Phonon-limited resistivity at 300 K, mean nearest-neighbour distance and electron–phonon coupling constant of crystals with the cubic Laves structure

The table below gives phonon-limited resistivity at 300 K, mean nearest-neighbour distance and electron–phonon coupling constant for 12 crystals with the cubic Laves structure. All values were obtained from r2SCAN calculations carried out in the unnamed plane-wave code.

<table>
<tr><th>crystal</th><th>resistivity from phonons at 300 K (μΩ cm)</th><th>mean nearest-neighbour distance (Å)</th><th>electron–phonon coupling λ</th></tr>
<tr><td>SrAl2</td><td>17.14</td><td>3.090</td><td>0.42</td></tr>
<tr><td>NaAg2</td><td>6.04</td><td>2.960</td><td>0.21</td></tr>
<tr><td>LaPt2</td><td>27.07</td><td>2.925</td><td>0.21</td></tr>
<tr><td>ScAl2</td><td>16.52</td><td>2.825</td><td>0.26</td></tr>
<tr><td>YRh2</td><td>24.99</td><td>2.804</td><td>0.29</td></tr>
<tr><td>LiPt2</td><td>15.21</td><td>2.759</td><td>0.41</td></tr>
<tr><td>HfZn2</td><td>55.29</td><td>2.723</td><td>0.71</td></tr>
<tr><td>V2Mo</td><td>19.24</td><td>2.609</td><td>0.37</td></tr>
<tr><td>V2W</td><td>15.76</td><td>2.603</td><td>0.32</td></tr>
<tr><td>MgCu2</td><td>4.73</td><td>2.602</td><td>0.24</td></tr>
<tr><td>Cu2Pt</td><td>4.91</td><td>2.510</td><td>0.21</td></tr>
<tr><td>TaBe2</td><td>29.36</td><td>2.433</td><td>0.30</td></tr>
</table>

The largest mean nearest-neighbour distance in the table belongs to SrAl2 (3.090 Å), and the smallest to TaBe2 (2.433 Å). No systematic connection between the phonon-limited resistivity at 300 K and the mean nearest-neighbour distance is apparent in these results.